Here we look at 16 films that contain carbon. For each one, the mean nearest-neighbour distance and surface energy were calculated with PET-MAD-S 1.6, using UPET.

| crystal | crystal structure | film | mean nearest-neighbour distance (Å) | surface energy (J/m²) |
|---|---|---|---|---|
| WC(11-20) | WC type | 8.8 Å | 2.125 | 3.97 |
| TiWC(11-20) | P3m1 | 7.5 Å | 2.063 | 3.73 |
| ZrHfC2(11-20) | R-3m | 4.9 Å | 2.273 | 3.72 |
| TiTa3C3(11-20) | R3m | 7.7 Å | 2.076 | 3.71 |
| V2WC3(10-10) | P-62c | 12.8 Å | 2.080 | 3.64 |
| TaMoCN(11-20) | P3m1 | 4.4 Å | 2.087 | 2.77 |
| NbC(10-10) | NiAs type | 5.4 Å | 2.158 | 2.72 |
| HfNbAlC(11-20) | P-3m1 | 8.0 Å | 2.296 | 2.49 |
| Al4C3(11-20) | R-3m | 8.4 Å | 1.952 | 2.01 |
| Nb3VC2N2(11-20) | P-6m2 | 7.3 Å | 2.051 | 1.98 |
| ZrHf2C3(010) | Immm | 4.6 Å | 2.224 | 1.87 |
| HfTi2CN2(110) | I4/mmm | 8.9 Å | 2.089 | 1.38 |
| Zr3CN2(001) | I4/mmm | 13.8 Å | 2.269 | 1.29 |
| GeSn4C3(11-20) | R3m | 9.4 Å | 2.213 | 1.09 |
| ZrSiC2(10-10) | P6_3mc | 14.2 Å | 1.939 | 1.01 |
| LaC2(110) | I4/mmm | 16.5 Å | 1.738 | 0.62 |

There is no clear link between the mean nearest-neighbour distance and the surface energy among these crystals. Compare V2WC3(10-10) with HfTi2CN2(110). Their mean nearest-neighbour distance is almost identical, at 2.080 Å and 2.089 Å, yet the surface energy is 3.64 J/m² for V2WC3(10-10) and 1.38 J/m² for HfTi2CN2(110).